## Table of mean nearest-neighbour distance and layer spacing for sheets that contain antimony

The following mean nearest-neighbour distance and layer spacing of 11 sheets that contain antimony were calculated with UPET at the PET-OMat-S+D3(BJ) level.

```
crystal,form,mean nearest-neighbour distance (Å),layer spacing (Å)
BiSb3Te6,2 layers,3.023,10.1306
Bi5SbTe8Se,2 layers,3.057,10.0952
InBi2SbTe6,2 layers,3.023,9.9740
Sb2Te2Se,3 layers,2.952,9.7461
Sb4Te4SeS,2 layers,2.895,9.7405
Sb4Te3S3,3 layers,2.796,9.6756
BiSbTeSe2,2 layers,2.904,9.6560
Bi2Sb2TeSe4S,2 layers,2.830,9.6296
Sb4Te2SeS3,2 layers,2.778,9.5420
YBi2SbS6,2 layers,2.673,9.1112
InSbS,4 layers,2.639,5.4767
```

The mean nearest-neighbour distance ranges from 2.639 Å for InSbS to 3.057 Å for Bi5SbTe8Se. As a rule, though not strictly, layer spacings and mean nearest-neighbour distances rise together in this table. The tendency does not hold for BiSb3Te6 and Bi5SbTe8Se. With a larger layer spacing (10.1306 Å against 10.0952 Å), BiSb3Te6 still has a smaller mean nearest-neighbour distance (3.023 Å against 3.057 Å).